# Computed effective hole mass, volume per atom and effective electron mass for crystals of three elements

We calculate effective hole mass, volume per atom and effective electron mass for 9 crystals of three elements with vdW-DF-C09, running SIESTA 5.4.2, and list the results below. Mean atomic mass needs no calculation. The formula fixes it.

```
crystal      structure  hole mass (mₑ)  volume per atom (Å³)  electron mass (mₑ)  mean atomic mass (u)
Bi4SeS5             Pm             0.2                  26.2                 0.2                   108
HfPtSi    half-Heusler             0.5                  18.5                 1.0                   134
TaSbO5              Pm             1.9                  14.1                 0.5                    55
Zn3Te2Se          C222             0.2                  26.1                 0.1                    88
TiGe2O6           C2/c             2.1                  12.9                 1.4                    32
LiBiSe2           R-3m             0.5                  23.7                 0.2                    93
Ge2N2O          Cmc2_1             1.5                  13.6                 0.3                    38
TiSi4C5          I-4m2             0.6                  11.1                 1.4                    22
YGa5N6              Cm             1.4                  12.6                 0.2                    43
```

- Bi4SeS5 has the largest volume per atom in the table, at 26.2 Å³, and TiSi4C5 the smallest, at 11.1 Å³.
- The table shows the volume per atom mostly following the mean atomic mass: higher mean atomic mass, larger volume per atom.
- Compare HfPtSi with Zn3Te2Se: the mean atomic mass of HfPtSi is higher (134 u against 88 u), and still its volume per atom is smaller, at 18.5 Å³ against 26.1 Å³.
- Mean volume per atom: 25.3 Å³ for the 3 crystals that contain selenium, 13.8 Å³ for all others.